Below are the electron affinity, band gap and ionisation energy of 6 single layers, obtained from vdW-DF-C09 calculations in SIESTA. All structures were first relaxed with rev-vdW-DF2 and then used for these calculations.

| crystal | electron affinity (eV) | band gap (eV) | ionisation energy (eV) |
|---|---|---|---|
| WMoTe2Se2 | 3.7 | 1.312 | 5.03 |
| GeSnBi4Te8 | 4.3 | 0.749 | 5.08 |
| WSe2 | 3.8 | 1.670 | 5.46 |
| PtSnSe4 | 4.7 | 0.854 | 5.55 |
| MoS2 | 4.2 | 1.749 | 5.98 |
| Ag2ReCl6 | 5.7 | 0.606 | 6.30 |

Crystals with a higher ionisation energy tend to have a larger electron affinity as well. The trend does not hold for WSe2 relative to GeSnBi4Te8. The ionisation energy is higher for WSe2 (5.46 eV) than for GeSnBi4Te8 (5.08 eV), while the electron affinity is smaller for WSe2 (3.8 eV) than for GeSnBi4Te8 (4.3 eV).

No crystal in the table exceeds Ag2ReCl6 in ionisation energy, at 6.30 eV, and none falls below WMoTe2Se2, at 5.03 eV. Crystals that contain selenium, 3 in number, average 5.35 eV in ionisation energy, while the remainder average 5.79 eV.